The table below lists the maximum atomic spin moment and maximum gap near the Fermi level of 12 point defects in crystals that contain oxygen, all calculated with LDA in Quantum ESPRESSO.

```
crystal,crystal structure,defect,max. spin moment of an atom (μB),max. gap near the Fermi level (eV)
Zn2GeSnO6,R3,25% Li,0.093,2.4
LiAsO3,R-3,"As vacancy, cell of 39 atoms",0.536,3.0
NaLiNb2O6,R3,"Nb interstitial, cell of 41 atoms",0.202,2.2
SiO2,P3_221,"Sb-doped, cell of 27 atoms",0.201,3.4
SrO,rock salt,"P-doped, cell of 32 atoms",0.450,1.8
Sr2MnO4,I4/mmm,"Cr-doped, cell of 28 atoms",2.137,0.3
LiAlC2O6,R-3,"N-doped, cell of 40 atoms",0.349,3.1
Si2GeO6,C2,"Sb-doped, cell of 36 atoms",0.181,2.5
SnSiO4,Pc,"Al-doped, cell of 24 atoms",0.349,1.5
SnO2,rutile,"6.25% N, +3% biaxial strain in the (001) plane",0.665,0.6
Li7TaO6,R3,7.14% Ni,0.893,0.9
MgZnO2,P3m1,"Cu-doped, cell of 36 atoms",0.575,1.0
```

No crystal in the table exceeds the maximum atomic spin moment of Cr-doped Sr2MnO4, which is 2.137 μB, and none falls below that of Zn2GeSnO6 with 25% Li, which is 0.093 μB. The maximum gap near the Fermi level and the maximum atomic spin moment broadly move in opposite directions: the crystals with a larger maximum gap near the Fermi level are, for the most part, those with a smaller maximum atomic spin moment. Compare the As vacancy in LiAsO3 with the Nb interstitial in NaLiNb2O6. The maximum gap near the Fermi level of the As vacancy in LiAsO3 is larger (3.0 eV against 2.2 eV), while its maximum atomic spin moment is larger (0.536 μB against 0.202 μB).